## Sheets that contain hydrogen: band gap, electron affinity and ionisation energy

The table below gives calculated values of the band gap, electron affinity and ionisation energy for 6 sheets that contain hydrogen. All calculations used LDA as implemented in GPAW. Structural relaxation had been carried out beforehand with r2SCAN+D3(BJ).

```
crystal       form  band gap (eV)  electron affinity (eV)  ionisation energy (eV)
AlHO2     2 layers          5.046                     0.8                   5.845
CaH2O2    2 layers          3.988                     1.1                   5.100
MgH2O2    3 layers          3.415                     1.2                   4.566
SnH4N2F2  2 layers          3.376                     2.8                   6.126
ZnCdH4O4  2 layers          2.040                     2.2                   4.215
SiH       5 layers          2.001                     3.1                   5.122
```

Across the table, band gap and electron affinity broadly move in opposite directions. For SnH4N2F2 and ZnCdH4O4, the trend does not hold: the band gap is 3.376 eV for SnH4N2F2 and 2.040 eV for ZnCdH4O4, whereas the electron affinity is 2.8 eV and 2.2 eV, respectively, so the electron affinity of SnH4N2F2 is larger. Of all entries, AlHO2 has the largest band gap (5.046 eV) and SiH the smallest (2.001 eV).